# Computed lattice parameter a, density and minimum optical phonon frequency for crystals of space group P-62m that contain phosphorus

Below are the lattice parameter a, density and minimum optical phonon frequency for 6 crystals of space group P-62m that contain phosphorus. I computed every value with PET-MAD-S 1.6 in UPET.

```
crystal     a (Å)  density (g/cm³)  min. optical phonon at Γ (cm⁻¹)
Hf3P2S3      7.07            7.422                             51.4
Ca3Ag3AsP2   7.07            5.255                             73.8
PbBPF10     10.17            4.122                            -63.5
SrBPF10     10.01            3.105                            -49.2
NaSrP        7.66            3.099                             89.6
CaBPF10      9.70            2.911                            -53.6
```

The minimum optical phonon frequency and the lattice parameter a tend to move in opposite directions in this table, although a few rows break the pattern. One exception is NaSrP: its minimum optical phonon frequency is higher than that of Hf3P2S3 (89.6 cm⁻¹ against 51.4 cm⁻¹), yet its lattice parameter a is larger (7.66 Å against 7.07 Å). I get the lowest minimum optical phonon frequency for PbBPF10 (-63.5 cm⁻¹) and the highest minimum optical phonon frequency for NaSrP (89.6 cm⁻¹).

Reading the phonon table, keep in mind that I give imaginary frequencies with a minus sign. Each of these means the structure is not stable in the form I computed.